**Calculated density and band gap of crystals of space group Fm-3m**

Listed below are 8 crystals of space group Fm-3m together with their density and band gap. All values were calculated with PBEsol using VASP.

| crystal | density (g/cm³) | band gap (eV) |
|---|---|---|
| CaSn2PbO6 | 7.25 | 1.5 |
| Ba2PrSbO6 | 6.73 | 0.0 |
| Sr2TiTaO6 | 6.67 | 0.0 |
| WPb3S6 | 6.64 | 0.0 |
| BaCaNb2O6 | 5.83 | 0.0 |
| Sr2TiGeO6 | 5.71 | 2.8 |
| K2PtH6 | 3.54 | 3.8 |
| K3ScCl6 | 2.03 | 4.1 |

Crystals with a larger band gap tend to have a lower density. An exception is found for CaSn2PbO6 and WPb3S6: the band gap of CaSn2PbO6 is larger (1.5 eV against 0.0 eV), yet its density is higher (7.25 g/cm³ against 6.64 g/cm³).